Here 21 crystals of four elements are listed with mean nearest-neighbour distance, Debye temperature, formation energy and longitudinal speed of sound. These values were calculated in UPET 0.3.1 with PET-MAD-S 1.6. Calculations of this kind do not show whether all of these crystals can be made. Some of them exist only on paper.

```
crystal,structure,mean nearest-neighbour distance (Å),elastic Debye temperature (K),formation energy (eV/atom),longitudinal speed of sound (km/s)
Cs2Rb2PBr,R-3m,3.482,100.53,-0.89,2.1
SnBiSbTe4,C2/m,3.042,138.98,-0.07,2.8
GaInAu2S6,P1,2.370,206.96,-0.37,3.0
MgZnCd2Te4,P-4m2,2.756,178.48,-0.71,3.4
ZnAl2P2I2,P1,2.400,233.12,-0.46,3.6
Na2Mg2SbP,P4mm,2.808,250.94,-0.70,3.9
Ta2NbRu4W,P4mm,2.707,247.53,-0.19,4.4
Y2AlGe2Sn,C2/m,2.842,310.26,-0.66,4.6
InBSbP,P3m1,2.193,333.23,0.03,5.0
ZnCu2GeS4,Aem2,2.263,340.99,-0.59,5.2
Li4Mg8Ga3Ag,Pm-3m,2.839,408.85,-0.21,5.3
Al3InAs2N2,Pm,2.053,422.30,-0.55,6.0
Sc2InBN4,P2/m,1.760,517.99,-1.04,6.5
Zr2WMo3N6,Cm,2.176,581.49,-0.85,6.9
Zr2HfNbN4,P-6m2,2.250,634.42,-1.81,7.2
ZrHfTi2N4,I-4m2,2.172,623.44,-1.93,7.2
NbVCN,P-6m2,2.040,530.30,-0.81,7.5
TiNbCN,C2/m,2.164,726.86,-1.27,8.4
Sc3AlInN5,R3m,2.201,757.98,-1.56,8.6
Nb2V2CN3,P3m1,2.125,822.19,-0.97,8.8
Ti2VCN2,P3m1,2.086,829.49,-1.49,9.2
```

Of the crystals in the table, Ti2VCN2 has the highest Debye temperature, at 829.49 K. The lowest Debye temperature belongs to Cs2Rb2PBr, at 100.53 K. Crystals with a higher longitudinal speed of sound mostly have a higher Debye temperature as well. The rule has exceptions. One exception is NbVCN. Its longitudinal speed of sound of 7.5 km/s exceeds the 7.2 km/s of Zr2HfNbN4. Its Debye temperature, 530.30 K, is nevertheless lower than the 634.42 K of Zr2HfNbN4.